Below are 12 crystals that contain indium. For each one, the table shows the density, elastic constant C11, bulk modulus and Poisson's ratio that come out of our SevenNet-0 calculations in SevenNet.

| crystal | density (g/cm³) | C11 (GPa) | bulk modulus (GPa) | Poisson's ratio |
|---|---|---|---|---|
| In7Cu4Sb (R3m) | 7.3 | 71.2 | 56 | 0.4128 |
| InCu4Au (F-43m) | 10.9 | 145.3 | 122 | 0.4117 |
| ZnIn4HgO8 (F-43m) | 7.2 | 163.3 | 126 | 0.3559 |
| InAgAu2 (I-4m2) | 13.5 | 114.5 | 102 | 0.4788 |
| Ca3InO (Pm-3m) | 3.6 | 82.5 | 52 | 0.2549 |
| NaInF4 (R-3m) | 4.4 | 102.5 | 58 | 0.3327 |
| AlInO3 (R-3c) | 6.1 | 291.9 | 172 | 0.3440 |
| AlIn2SbAs2 (P3m1) | 4.9 | 68.6 | 46 | 0.3438 |
| AlGa2InS6 (R3) | 4.1 | 117.8 | 74 | 0.3826 |
| LaGaIn (P-6m2) | 6.7 | 66.9 | 48 | 0.4491 |
| AlInAs2 (P-4m2) | 4.6 | 89.2 | 53 | 0.3107 |
| Sc3InN4 (P4/mmm) | 5.4 | 348.4 | 196 | 0.2729 |

Sc3InN4 has the highest bulk modulus in the table, 196 GPa, and AlIn2SbAs2 has the lowest, 46 GPa. The table shows a clear tendency. Crystals whose elastic constant C11 is higher mostly have a bulk modulus that is higher too. One exception shows up with Ca3InO and In7Cu4Sb: Ca3InO has the higher elastic constant C11 (82.5 GPa against 71.2 GPa), and still its bulk modulus is lower, 52 GPa against 56 GPa.